## Calculated transverse speed of sound, elastic constant C44, longitudinal speed of sound and elastic constant C12 for crystals that contain carbon

Entries: 8 crystals that contain carbon. For each, transverse speed of sound, elastic constant C44, longitudinal speed of sound and elastic constant C12 as calculated with PBE (CP2K 2026.2).

| crystal | structure | transverse speed of sound (km/s) | C44 (GPa) | longitudinal speed of sound (km/s) | C12 (GPa) |
|---|---|---|---|---|---|
| Si3C | P-4m2 | 5.580 | 114 | 9.35 | 72.6 |
| TaMoC2 | P4/mmm | 4.207 | 167 | 7.23 | 282.9 |
| Ge5C3 | P-43m | 4.118 | 115 | 6.61 | 71.6 |
| Sc3PbC | Pm-3m | 3.532 | 73 | 5.69 | 42.0 |
| Ge3C | P-4m2 | 3.381 | 78 | 5.62 | 47.4 |
| HfSiC2 | P3m1 | 2.988 | 47 | 5.86 | 92.9 |
| HfSiC2 | P-4m2 | 2.568 | 31 | 5.70 | 61.3 |
| GeSn2C | P3m1 | 2.445 | 32 | 4.33 | 42.8 |

Si3C has the highest transverse speed of sound in the table, 5.580 km/s. GeSn2C has the lowest, 2.445 km/s. In most rows a higher transverse speed of sound goes with a higher elastic constant C44. Si3C vs TaMoC2: the transverse speed of sound of Si3C is higher (5.580 km/s vs 4.207 km/s), its elastic constant C44 lower (114 GPa vs 167 GPa). Contrary to the trend.